A table of point defects in crystals that contain sulfur and their distance to the site's neighbours and change in volume per atom

We calculated the distance to the site's neighbours and change in volume per atom of 6 point defects in crystals that contain sulfur. The method was LDA, and the program was SIESTA. The results fill the table below.

| crystal | crystal structure | defect | mean distance to neighbours (Å) | change in volume (%) |
|---|---|---|---|---|
| CdZnS2 | P3m1 | 25% I | 2.88 | 15.2 |
| PdS | P4_2/m | 12.5% Au | 2.38 | 1.4 |
| NbCu3S4 | P-43m | 6.25% P | 2.31 | 0.2 |
| In2S3 | R-3c | 25% Cd | 2.64 | −0.3 |
| Cd2SeS | P3m1 | Cu-doped, −2.4% biaxial strain in the (0001) plane, cell of 36 atoms | 2.35 | −1.1 |
| WS2 | P6_3/mmc | 25% N, +3% biaxial strain in the (0001) plane | 2.07 | −6.3 |

At the top for distance to the site's neighbours stands CdZnS2 with 25% I, with 2.88 Å. At the bottom stands WS2 with 25% N, with 2.07 Å. The distance to the site's neighbours and the change in volume per atom tend to rise together. Where the distance to the site's neighbours is larger, the change in volume per atom is usually larger too. The tendency does not hold for In2S3 with 25% Cd and PdS with 12.5% Au. With 2.64 Å against 2.38 Å, In2S3 with 25% Cd has the larger distance to the site's neighbours, but with −0.3 % against 1.4 %, its change in volume per atom is smaller.